For 8 crystals that contain oxygen, the table gives effective electron mass, formation energy, refractive index and static permittivity. Everything in it was computed with PBEsol in VASP.

| crystal | structure | electron mass (mₑ) | formation energy (eV/atom) | long-wavelength refractive index | static relative permittivity |
|---|---|---|---|---|---|
| AlPO4 | P3_121 | 0.5 | −2.7262 | 1.55 | 5 |
| YGa2InO6 | P-3m1 | 0.3 | −2.3191 | 2.11 | 16 |
| MgZnO2 | I-42d | 0.3 | −2.0903 | 1.94 | 7 |
| GeSnO4 | Pnc2 | 0.2 | −1.7246 | 2.19 | 16 |
| Li8S3O | Pm-3m | 0.5 | −1.4145 | 1.97 | 10 |
| CsO | Immm | 0.6 | −1.1294 | 1.81 | 8 |
| NaLiN2O6 | R-3 | 3.0 | −1.0815 | 1.58 | 6 |
| CO2 | P3_221 | 1.1 | −0.8993 | 1.87 | 8 |

There is a general tendency for the static permittivity to be higher where the refractive index is higher, with some exceptions. MgZnO2 and CsO go against it. The refractive index of MgZnO2 is higher than that of CsO (1.94 and 1.81), but the static permittivity of MgZnO2 is lower: 7 compared with 8.